This entry records ionisation energy and minimum direct gap of 6 films with (001) faces. The values were calculated with PBE+rVV10L, using VASP. The structures used here came from an earlier relaxation with PBEsol.

| crystal | crystal structure | film | ionisation energy (eV) | minimum direct gap (eV) |
|---|---|---|---|---|
| SiO2(001) | P4_32_12 | 7.0 Å | 8.1 | 3.493 |
| MgZr2O5(001) | Cmcm | 15.6 Å | 5.4 | 3.842 |
| BaSe(001) | rock salt | 16.4 Å | 4.3 | 1.739 |
| CdS2(001) | Pa-3 | 12.6 Å | 5.0 | 1.524 |
| Al2O3(001) | C2/m | 21.9 Å | 6.6 | 2.856 |
| ZrGeO4(001) | I4_1/a | 10.5 Å | 7.5 | 3.890 |

In ionisation energy, the table spanned 4.3 eV (BaSe(001)) to 8.1 eV (SiO2(001)). A tendency showed between minimum direct gap and ionisation energy: the two mostly rose together. The comparison of MgZr2O5(001) with SiO2(001) ran the other way. With 3.842 eV against 3.493 eV, MgZr2O5(001) had the larger minimum direct gap, yet its ionisation energy of 5.4 eV was lower than the 8.1 eV of SiO2(001). The minimum direct gap was almost equal for MgZr2O5(001) and ZrGeO4(001), at 3.842 eV and 3.890 eV, while the ionisation energy differed clearly, at 5.4 eV and 7.5 eV.